Change in volume per atom and distance to the site's neighbours across scandium-doped crystals

The following table gathers the change in volume per atom and distance to the site's neighbours of 9 scandium-doped crystals. All values come from calculations with PET-OMat-S, carried out in UPET.

| crystal | crystal structure | defect | change in volume (%) | mean distance to neighbours (Å) |
|---|---|---|---|---|
| CaMoO4 | I4_1/a | Sc-doped, cell of 48 atoms | -2.63 | 2.3026 |
| CaSi | Cmcm | Sc-doped, cell of 32 atoms | -1.85 | 3.4082 |
| ZrCoF6 | Fm-3m | Sc-doped, cell of 32 atoms | -1.19 | 2.0576 |
| SnSO | P2_13 | Sc-doped, cell of 24 atoms | -1.15 | 2.1060 |
| Ba2ZrHfO6 | P4/mmm | Sc-doped, cell of 40 atoms | 0.11 | 2.1385 |
| TaCo2 | cubic Laves | Sc-doped, cell of 24 atoms | 0.64 | 2.8448 |
| BaTiO3 | P4mm | Sc-doped, cell of 40 atoms | 0.65 | 2.1373 |
| Hf2TaWC3 | R3m | Sc-doped, cell of 28 atoms | 0.77 | 2.2885 |
| Ti4As3 | I-43d | Sc-doped, cell of 28 atoms | 1.21 | 2.8055 |

The change in volume per atom is largest for Sc-doped Ti4As3, where it reaches 1.21 %, and smallest for Sc-doped CaMoO4, where it comes to -2.63 %. Setting the change in volume per atom beside the distance to the site's neighbours, we see no recognizable trend in the values of this table.